Below are the density of states near the Fermi level, work function and mean nearest-neighbour distance of 11 films that contain strontium. All values were calculated with PBEsol, using VASP.

| crystal | crystal structure | film | DOS within 0.2 eV of the Fermi level (states/eV per atom) | work function (eV) | mean nearest-neighbour distance (Å) |
|---|---|---|---|---|---|
| SrCuPbO3(100) | Imm2 | 3.5 Å | 0.204 | 2.5 | 2.056 |
| Sr2AgPtAs2(11-20) | P-6m2 | 4.3 Å | 0.334 | 3.5 | 2.640 |
| SrCu2As2(101) | I4/mmm | 3.9 Å | 0.342 | 4.6 | 2.490 |
| SrLaAl4Ge4(11-20) | – | 8 Å, Sr at the surface | 0.494 | 3.4 | 2.622 |
| SrPd2Ge2(100) | I4/mmm | 8.7 Å | 0.575 | 3.9 | 2.607 |
| SrPdPtAs2(110) | P4/nmm | 4.4 Å | 0.591 | 3.8 | 2.591 |
| SrGaCu2(11-20) | R-3m | 4.2 Å | 0.840 | 3.3 | 2.572 |
| SrHfBiSb(11-20) | R3m | 6.4 Å | 0.936 | 3.6 | 2.965 |
| Sr5Mg(10-10) | R32 | 6.0 Å | 1.214 | 2.6 | 3.555 |
| SrCaLa2(11-20) | – | 8 Å, Ca at the surface | 1.875 | 2.9 | 3.505 |
| SrLa(10-10) | – | 7 Å, La at the surface | 2.643 | 2.6 | 3.731 |

Crystals with a higher density of states near the Fermi level mostly have a larger mean nearest-neighbour distance as well. An exception: SrGaCu2(11-20), with a higher density of states near the Fermi level than Sr2AgPtAs2(11-20) (0.840 states/eV per atom against 0.334 states/eV per atom), has a mean nearest-neighbour distance of 2.572 Å, which is smaller than the 2.640 Å of Sr2AgPtAs2(11-20).

Likewise, SrPdPtAs2(110) has a higher density of states near the Fermi level than SrLaAl4Ge4(11-20) (0.591 states/eV per atom vs. 0.494 states/eV per atom) and nevertheless a smaller mean nearest-neighbour distance (2.591 Å vs. 2.622 Å). The largest mean nearest-neighbour distance belongs to SrLa(10-10) (3.731 Å), the smallest mean nearest-neighbour distance to SrCuPbO3(100) (2.056 Å).